# Calculated density, volume per atom and formation energy of crystals that contain tin

We calculated the density, volume per atom and formation energy of 11 crystals that contain tin with PBE, using VASP, and the results are collected in the following table.

| crystal | density (g/cm³) | volume per atom (Å³) | formation energy (eV/atom) |
|---|---|---|---|
| TiSiSn2O8 (Pm) | 5.572 | 10.96 | -2.15 |
| ZrZn4SiGeSnN8 (P1) | 5.680 | 12.50 | -0.43 |
| HfSn3F10 (Pmmm) | 6.130 | 14.02 | -2.67 |
| Cd2CuSnO4 (P4mm) | 6.582 | 14.86 | -0.81 |
| BaZrNi8Sn2 (Cmmm) | 8.162 | 15.86 | -0.15 |
| Li6In5Sn (P3m1) | 4.805 | 21.15 | -0.24 |
| CuAgSnBi (Pmm2) | 8.971 | 23.10 | 0.06 |
| SiGe2Sn (I-42d) | 4.719 | 25.69 | 0.04 |
| Sn4TeSeS6 (R3m) | 4.626 | 26.14 | -0.32 |
| Si5Sn7 (Cm) | 4.620 | 29.10 | 0.14 |
| Sn5Te4S (I4/mmm) | 6.007 | 31.40 | -0.28 |

Among the crystals considered, Sn5Te4S has the largest volume per atom (31.40 Å³) and TiSiSn2O8 the smallest (10.96 Å³). The volume per atom tends to be larger where the formation energy is higher, although the trend is not strict. An exception is CuAgSnBi: its formation energy (0.06 eV/atom) is higher than that of Sn5Te4S (-0.28 eV/atom), yet its volume per atom (23.10 Å³) is smaller than that of Sn5Te4S (31.40 Å³). A further exception is found for BaZrNi8Sn2 and Sn4TeSeS6. Although BaZrNi8Sn2 has the higher formation energy (-0.15 eV/atom against -0.32 eV/atom), its volume per atom is smaller than that of Sn4TeSeS6 (15.86 Å³ against 26.14 Å³).